Table of minimum direct gaps, calculated with TASK in VASP 6.6.1, covering 8 crystals of three elements. The crystal structures used here come from relaxations done with HSE06+D3. Unlike the other columns, the mean atomic mass follows from the formula alone.

```
crystal,minimum direct gap (eV),mean atomic mass (u)
NbInF8 (Amm2),5.74,35.97
NbAlF8 (Amm2),5.50,27.19
HfW2O8 (P-3m1),4.95,61.29
GaHgCl4 (P-1),3.89,68.69
H3C4S (P2_1/c),3.27,10.39
H6C8S (P2_1),3.23,8.95
Te6H2C7 (P-1),1.06,56.78
Sb2TeSe2 (R-3m),1.01,105.81
```

Sorting by mean atomic mass does not put the minimum direct gap in any recognisable order. The largest minimum direct gap in the table is that of NbInF8 (5.74 eV), the smallest that of Sb2TeSe2 (1.01 eV). Mean minimum direct gap: 2.52 eV for the 3 crystals that contain carbon, 4.22 eV for the rest.